**Calculated static permittivity, band gap, density and volume per atom of crystals that contain tin**

Listed in this table are 10 crystals that contain tin, together with their static permittivity, band gap, density and volume per atom. All values were calculated with r2SCAN using the unnamed plane-wave code.

```json
[
  {"crystal": "GeSnO4", "structure": "P2/c", "static relative permittivity": 12.81, "band gap (eV)": 2.417, "density (g/cm³)": 6.77, "volume per atom (Å³)": 10.4},
  {"crystal": "Si7SnC8", "structure": "Pm", "static relative permittivity": 10.42, "band gap (eV)": 1.845, "density (g/cm³)": 3.89, "volume per atom (Å³)": 11.0},
  {"crystal": "Si4SnC5", "structure": "I-4", "static relative permittivity": 10.75, "band gap (eV)": 1.975, "density (g/cm³)": 4.29, "volume per atom (Å³)": 11.3},
  {"crystal": "SnO2", "structure": "Pbcn", "static relative permittivity": 11.66, "band gap (eV)": 2.072, "density (g/cm³)": 7.03, "volume per atom (Å³)": 11.9},
  {"crystal": "Mg4SiGeSn2N8", "structure": "P1", "static relative permittivity": 9.17, "band gap (eV)": 2.575, "density (g/cm³)": 4.54, "volume per atom (Å³)": 12.5},
  {"crystal": "SnO2", "structure": "Pbca", "static relative permittivity": 10.17, "band gap (eV)": 2.026, "density (g/cm³)": 6.61, "volume per atom (Å³)": 12.6},
  {"crystal": "HfSnO4", "structure": "Pmma", "static relative permittivity": 6.35, "band gap (eV)": 3.546, "density (g/cm³)": 4.92, "volume per atom (Å³)": 20.3},
  {"crystal": "SnF3", "structure": "Fm-3m", "static relative permittivity": 8.88, "band gap (eV)": 3.378, "density (g/cm³)": 3.54, "volume per atom (Å³)": 20.6},
  {"crystal": "ZrPtSn", "structure": "half-Heusler", "static relative permittivity": 19.71, "band gap (eV)": 1.124, "density (g/cm³)": 10.37, "volume per atom (Å³)": 21.6},
  {"crystal": "GeSn3Se2S6", "structure": "P1", "static relative permittivity": 8.68, "band gap (eV)": 2.212, "density (g/cm³)": 3.74, "volume per atom (Å³)": 28.8}
]
```

In general, a higher static permittivity is accompanied by a smaller band gap, though the relation is not strict. Compare GeSnO4 and Si7SnC8: the static permittivity is higher for GeSnO4 (12.81 against 10.42), whereas the band gap of GeSnO4 is larger (2.417 eV against 1.845 eV). This does not follow the tendency.